### Crystals of the CsCl type, density, density of states near the Fermi level and volume per atom

The table lists the density, density of states near the Fermi level and volume per atom of 11 crystals of the CsCl type, calculated with vdW-DF-cx in SIESTA.

```
crystal  density (g/cm³)  DOS within 0.2 eV of the Fermi level (states/eV per atom)  volume per atom (Å³)
HfV               10.822                                                      1.539                 17.60
ZrIn               7.829                                                      1.284                 21.85
CuPd              10.760                                                      0.912                 13.12
AlRu               7.941                                                      0.799                 13.39
GaAg               8.434                                                      0.355                 17.48
AlIr              13.415                                                      0.334                 13.57
ZnCu               8.674                                                      0.239                 12.34
ZnAu              14.396                                                      0.228                 15.13
ZrOs              13.544                                                      0.207                 17.25
TiOs              13.658                                                      0.191                 14.47
HfOs              18.134                                                      0.145                 16.88
```

- Sorting by the volume per atom does not give any clear pattern in the density of states near the Fermi level.
- Highest value of volume per atom: ZrIn, 21.85 Å³. Lowest value: ZnCu, 12.34 Å³.
- Series with one element going down a group: TiOs 14.47 Å³, ZrOs 17.25 Å³, HfOs 16.88 Å³. The volume per atom changes direction along it.